So far I have finished 19 point defects in crystals that contain iron. The table shows their distance to the site's neighbours and change in volume per atom, all calculated with CHGNet 0.3.0 in the chgnet package.

```
crystal    crystal structure                                            defect  mean distance to neighbours (Å)  change in volume (%)
LaFe4P12                Im-3                                            25% Ru                             2.38                 2.633
MnFe3                   Cmmm                                            25% Co                             2.44                 2.364
AlFe2B2                 Cmmm                                             10% N                             1.45                 2.084
FeNi3             Cu3Au type                        Ta-doped, cell of 32 atoms                             2.55                 1.792
FeNi                  P4/mmm                                            25% Cu                             2.53                 1.695
Fe                       bcc                                          6.25% Zn                             2.52                 1.473
SrFe4Sb12               Im-3                                            25% Ru                             2.67                 1.415
FeS2                    Pa-3                                           6.25% P                             2.25                 0.345
FeCo                   P-3m1  25% Ni, +1.5% biaxial strain in the (0001) plane                             2.49                 0.299
FeCoB2                  Amm2     25% Ni, +2% biaxial strain in the (100) plane                             2.16                 0.269
FeCo2Si              Heusler                        Cu-doped, cell of 32 atoms                             2.50                 0.224
ScFeBi2O6                 R3                        Mn-doped, cell of 40 atoms                             2.09                 0.193
Sr2FeO3F              P4/nmm                                           8.33% N                             1.76                 0.164
FePd3             Cu3Au type                        Co-doped, cell of 32 atoms                             2.75                 0.021
Fe2Co3Cu3              P-4m2                                          8.33% Ni                             2.53                -0.025
MnFe3Ni12             P4/mmm                                          8.33% Co                             2.50                -0.225
LiLa2FeO6                R-3                        Co-doped, cell of 40 atoms                             1.87                -0.702
Fe3Pt             Cu3Au type                                          16.7% Co                             2.64                -1.032
BaFe2As2              I4/mmm                        La-doped, cell of 25 atoms                             3.68                -2.384
```

The values of distance to the site's neighbours do not follow the change in volume per atom in any obvious way. Of the crystals in the table, La-doped BaFe2As2 has the largest distance to the site's neighbours (3.68 Å) and AlFe2B2 with 10% N the smallest distance to the site's neighbours (1.45 Å).